## Values of band gap and formation energy for crystals of space group Imm2 that contain oxygen

For each of 12 crystals of space group Imm2 that contain oxygen, the table gives the band gap and formation energy as calculated with PBEsol in VASP 6.6.1.

```
crystal       band gap (eV)  formation energy (eV/atom)
NaLaHf2O6             4.118                       -3.38
MgZrAl2O6             3.578                       -3.10
SrTi2PbO6             2.107                       -2.85
CaTi2PbO6             1.785                       -2.82
BaTi2PbO6             2.172                       -2.82
TiWO4                 0.000                       -2.36
AlGaCu2O4             1.464                       -1.77
HfGa2Cu2SnO8          0.000                       -1.69
SrCaCu3O5             0.000                       -1.54
SrRu2SnO6             0.000                       -1.48
Hg2SiH2O5             0.875                       -1.24
MgZn4S3O2             0.775                       -1.19
```

A larger band gap mostly goes with a lower formation energy in these crystals. A deviation: Hg2SiH2O5 has band gap 0.875 eV and formation energy -1.24 eV/atom, while TiWO4 has band gap 0.000 eV and formation energy -2.36 eV/atom. Although the band gap of Hg2SiH2O5 is larger, its formation energy is higher. Calculations of this kind do not show whether all of these crystals can be made. Some of them exist only on paper.